Calculated values for crystals of space group C2/m, minimum direct gaps

For 12 crystals of space group C2/m we calculated the minimum direct gaps with r2SCAN+D3(BJ), using VASP. The results are collected in the table below. The structures used here were first relaxed with PBEsol. The tabulated values were then calculated on those fixed structures. Do not count the mean atomic mass among the computed results. It is fixed by the formula. The calculations cover structures regardless of whether they can be made. Some of these crystals exist only on paper.

```
crystal,mean atomic mass (u),minimum direct gap (eV)
Mg6ZnO7,23,4.870
MgSiO3,20,5.484
SiGeSn,73,0.518
AgBiO2,87,2.247
CaH2CClO3,17,4.085
Al2O3,20,5.782
GaInO3,47,2.093
Al2Ga2GeO8,30,3.737
AlInCu2O4,42,1.544
NaN3,16,4.802
SiGeO4,27,3.726
In2Si2O7,36,3.570
```

- Sorting by mean atomic mass and by minimum direct gap gives broadly opposite orders, since crystals with a higher mean atomic mass tend to have a smaller minimum direct gap.
- Al2O3 and NaN3 go against this tendency. The mean atomic mass of Al2O3 (20 u) is higher than that of NaN3 (16 u), yet its minimum direct gap (5.782 eV) is larger than the minimum direct gap of NaN3 (4.802 eV).
- The 3 crystals that contain indium have a mean minimum direct gap of 2.402 eV. The others average 3.917 eV.
- The largest minimum direct gap in the table belongs to Al2O3, and the smallest minimum direct gap belongs to SiGeSn.